**Antimony vacancies: outward shift of the neighbours, maximum shift of a host atom and defect formation energy**

Calculated values of outward shift of the neighbours, maximum shift of a host atom and defect formation energy are given below for 9 antimony vacancies. All calculations used PET-OMat-S and were run in UPET.

| crystal | crystal structure | defect | mean outward shift of neighbours (Å) | max. shift of a host atom (Å) | defect formation energy (eV) |
|---|---|---|---|---|---|
| BiSbTe2Se | – | Sb vacancy, sheet, cell of 34 atoms | 0.04 | 0.1 | 1.75 |
| Ga3In2Sb5 | R3m | Sb vacancy (site 1 of 5), cell of 29 atoms | −0.27 | 0.7 | 2.46 |
| GaIn2SbAs2 | P3m1 | Sb vacancy, cell of 23 atoms | −0.25 | 0.5 | 1.40 |
| Zr2Sb | I4/mmm | Sb vacancy, cell of 29 atoms | −0.06 | 0.2 | 2.14 |
| Al4Ga2Sb5As | P3m1 | Sb vacancy (site 2 of 5), cell of 35 atoms | −0.38 | 0.8 | 2.98 |
| Al6Sb3AsP2 | Pmm2 | Sb vacancy (site 3 of 3), cell of 47 atoms | −0.27 | 0.7 | 2.58 |
| BiSbTe2S | – | Sb vacancy, sheet, cell of 19 atoms | 0.26 | 0.8 | 1.37 |
| Al3Ga2Sb2As3 | R3m | Sb vacancy (next to 4 Al), cell of 29 atoms | −0.27 | 0.5 | 2.55 |
| Al3SbAs2 | Imm2 | Sb vacancy, cell of 29 atoms | −0.13 | 0.7 | 2.84 |

The Sb vacancy in BiSbTe2S shows the largest outward shift of the neighbours in the table, at 0.26 Å, whilst the Sb vacancy in Al4Ga2Sb5As shows the smallest, at −0.38 Å. A larger outward shift of the neighbours tends to go with a lower defect formation energy, although not in every case. This does not hold for every pair. The Sb vacancy in Al3SbAs2 has the larger outward shift of the neighbours (−0.13 Å against −0.27 Å for the Sb vacancy in Ga3In2Sb5), yet its defect formation energy is higher: 2.84 eV against 2.46 eV. The 4 crystals that contain gallium have a mean outward shift of the neighbours of −0.29 Å, against −0.03 Å for the remainder.

Defect energies are given for neutral defects, with atoms exchanged with the pure elements.